For 8 crystals that contain hafnium, the volume per atom and elastic constant C11 were calculated with PET-OMAD-S, using UPET 0.3.1. The results are given in the following table.

```
crystal,volume per atom (Å³),C11 (GPa)
Zr2HfN3 (P-3m1),11.644,428.5
HfW2Mo3N6 (P-3m1),10.134,521.1
HfSiC2 (P6_3mc),13.052,275.7
HfTi4N5 (R-3m),9.711,456.9
Zr2HfTiN4 (P-6m2),11.034,447.1
HfTiWN3 (P3m1),10.229,391.4
BaSrHf2O6 (P4/mmm),14.028,338.0
ZrHfN2 (R-3m),11.581,431.7
```

The elastic constant C11 ranged from 275.7 GPa for HfSiC2 to 521.1 GPa for HfW2Mo3N6. A tendency was apparent for the elastic constant C11 to be lower in crystals whose volume per atom was larger. A comparison of ZrHfN2 and HfTiWN3 gave a contrary result: ZrHfN2 had a larger volume per atom (11.581 Å³, against 10.229 Å³ for HfTiWN3), but its elastic constant C11 was higher (431.7 GPa, against 391.4 GPa).